The following table summarises Poisson's ratio and minimum direct gap for 15 crystals that contain oxygen. The values were computed in Quantum ESPRESSO 7.5 at the PBE level.

```
crystal,Poisson's ratio,minimum direct gap (eV)
Ba2NbAlO6 (P4/mmm),0.231,0.9
SiO2 (P3_221),0.038,6.0
LaOF (R-3m),0.300,4.3
Li2TaNbO6 (R-3),0.219,3.0
SrTi2PbO6 (Pmm2),0.226,2.9
ZnSnO3 (R32),0.357,1.2
Ba2TaAlO6 (P4/mmm),0.226,1.4
YTaO4 (I4_1/amd),0.360,4.4
ZnAl4CdO8 (F-43m),0.310,3.1
SrO (rock salt),0.232,3.4
LaZnPO (P4/nmm),0.271,0.6
GeSnO3 (cubic perovskite),0.296,2.4
Sr2ZrPbO6 (P4/mmm),0.269,1.9
GeSnO4 (F-43m),0.407,1.8
Sc2TaNbO8 (P2),0.324,3.7
```

For GeSnO4, a Poisson's ratio of 0.407 is obtained, the highest in the table. The lowest, 0.038, is obtained for SiO2. A clear connection between the Poisson's ratio and the minimum direct gap is not apparent in these data.